## Calculated transverse speed of sound, volume per atom and formation energy of crystals of four elements

Below are 18 crystals of four elements with their transverse speed of sound, volume per atom and formation energy. The values come from calculations with PET-MAD-S 1.6, run in UPET.

| crystal | transverse speed of sound (km/s) | volume per atom (Å³) | formation energy (eV/atom) |
|---|---|---|---|
| La2SeNF (C2/m) | 2.21 | 22.183 | -2.739 |
| CaY4CdSe8 (F-43m) | 1.78 | 29.833 | -1.985 |
| Zr3HfTiN5 (Cm) | 4.05 | 11.581 | -1.946 |
| Rb2YTe2F (Cmmm) | 1.74 | 33.365 | -1.850 |
| ZrTi2MoN4 (R3m) | 4.15 | 10.281 | -1.507 |
| Al3Ga2BN6 (P31m) | 5.58 | 9.830 | -1.176 |
| Hf2TiNbC4 (C2/m) | 4.26 | 11.548 | -1.014 |
| Al4Cd2Se5S3 (Cm) | 2.60 | 21.529 | -1.006 |
| GaIn3Cd2S8 (C2) | 1.96 | 25.269 | -0.788 |
| Ti6V3WSi6 (P312) | 4.30 | 14.491 | -0.772 |
| Cd5Te2SeS2 (R3m) | 1.71 | 29.779 | -0.676 |
| AlGaCuSe4 (I-4) | 1.98 | 23.623 | -0.646 |
| Al3Ga2InP6 (Cm) | 3.61 | 21.218 | -0.594 |
| ZnHg2TeS2 (Imm2) | 1.58 | 26.630 | -0.408 |
| Al3GaSb3As (R3m) | 2.60 | 27.675 | -0.309 |
| Al8GaInSb10 (Cm) | 2.40 | 29.977 | -0.254 |
| TaRuWC (P-6m2) | 2.83 | 13.226 | -0.241 |
| Ga6SbPTe4 (C2/m) | 2.17 | 23.326 | -0.150 |

Crystals with a larger volume per atom mostly have a lower transverse speed of sound. The tendency does not hold for Al8GaInSb10 and GaIn3Cd2S8. The volume per atom of Al8GaInSb10 is larger (29.977 Å³, against 25.269 Å³ for GaIn3Cd2S8). Its transverse speed of sound is higher (2.40 km/s, against 1.96 km/s). Mean transverse speed of sound of the 4 crystals that contain titanium: 4.19 km/s. Mean transverse speed of sound of the others: 2.48 km/s.

Calculations like these cannot tell whether every crystal here can be made. Some are known only on paper.